## Calculated density of states near the Fermi level and maximum atomic spin moment for films that contain cobalt

The table covers 6 films that contain cobalt. For each one it lists the density of states near the Fermi level and maximum atomic spin moment, as calculated in VASP 6.6.1 with BEEF-vdW. Keep in mind that the structures were not relaxed with the same method: the relaxation was done with PBEsol.

| crystal | crystal structure | film | DOS within 0.2 eV of the Fermi level (states/eV per atom) | max. spin moment of an atom (μB) |
|---|---|---|---|---|
| CoNi(11-20) | WC type | 4.9 Å | 1.4 | 1.92 |
| Fe3Co2(001) | I4/mmm | 7.0 Å | 1.3 | 2.93 |
| Ti2Co(001) | I4/mmm | 9.5 Å | 1.3 | 0.41 |
| MnAlCo2(110) | Heusler | 6.0 Å | 0.8 | 3.17 |
| Ta10CoRuMo8(110) | – | 9 Å, Ru at the surface | 0.8 | 0.94 |
| Al5Co4Ru(101) | – | 11 Å, Al at the surface | 0.6 | 1.47 |

The maximum atomic spin moment runs from 0.41 μB for Ti2Co(001) up to 3.17 μB for MnAlCo2(110). If you look for a link between density of states near the Fermi level and maximum atomic spin moment in these data, you will not find a clear one.